The table lists the elastic constant C13, effective hole mass, Poisson's ratio and elastic constant C11 of 8 crystals of space group P3m1. All values were calculated with r2SCAN in VASP. Whether each of these crystals can be made is not shown by the calculations. Some are known only in theory.

```
crystal     C13 (GPa)  hole mass (mₑ)  Poisson's ratio  C11 (GPa)
GaB2SbAs2          38            0.18             0.19     198.94
AlBAsN             51            0.31             0.21     357.78
Al2InSb3           27            0.16             0.27      94.50
AlIn2AsP2          38            0.19             0.28     126.24
MgSnPbSe3          41            0.18             0.28      89.45
AlAgS2             50            0.73             0.32     136.83
MgBeHg2Te4         27            0.18             0.34      59.83
Mg2SeS             39            0.84             0.34      83.22
```

The effective hole mass is largest for Mg2SeS, with 0.84 mₑ. It is smallest for Al2InSb3, with 0.16 mₑ. In this table, the effective hole mass tends to be larger where the elastic constant C13 is higher. AlBAsN has a higher elastic constant C13 than Mg2SeS, at 51 GPa against 39 GPa. Yet its effective hole mass is smaller, at 0.31 mₑ against 0.84 mₑ.